# Calculated formation energy, band gap and mean nearest-neighbour distance for crystals that contain zirconium

Using GPAW with rSCAN, the formation energy, band gap and mean nearest-neighbour distance were calculated for 9 crystals that contain zirconium. The table shows the results.

<table>
<tr><th>crystal</th><th>formation energy (eV/atom)</th><th>band gap (eV)</th><th>mean nearest-neighbour distance (Å)</th></tr>
<tr><td>SrZrAl2O6 (I-42m)</td><td>−3.30</td><td>3.282</td><td>1.979</td></tr>
<tr><td>ZrAl2PbO6 (I-42m)</td><td>−2.81</td><td>2.211</td><td>1.994</td></tr>
<tr><td>BaZrAl2O6 (I-42m)</td><td>−3.16</td><td>3.425</td><td>2.020</td></tr>
<tr><td>ZrO2 (P4_2/nmc)</td><td>−3.76</td><td>4.629</td><td>2.061</td></tr>
<tr><td>ZrH2 (fluorite)</td><td>−0.66</td><td>0.000</td><td>2.073</td></tr>
<tr><td>ZrO2 (fluorite)</td><td>−3.73</td><td>3.896</td><td>2.196</td></tr>
<tr><td>Ba4Zr2HfTiO12 (I4mm)</td><td>−3.55</td><td>3.093</td><td>2.217</td></tr>
<tr><td>ZrC (rock salt)</td><td>−1.07</td><td>0.000</td><td>2.349</td></tr>
<tr><td>ZrSeO (half-Heusler)</td><td>−1.68</td><td>1.244</td><td>2.579</td></tr>
</table>

Of all the crystals listed, ZrH2 has the highest formation energy (−0.66 eV/atom) and ZrO2 (P4_2/nmc) the lowest (−3.76 eV/atom). On the whole, the band gap is smaller where the formation energy is higher. Compare BaZrAl2O6 with Ba4Zr2HfTiO12. The formation energy of BaZrAl2O6 is higher (−3.16 eV/atom against −3.55 eV/atom), while its band gap is larger (3.425 eV against 3.093 eV).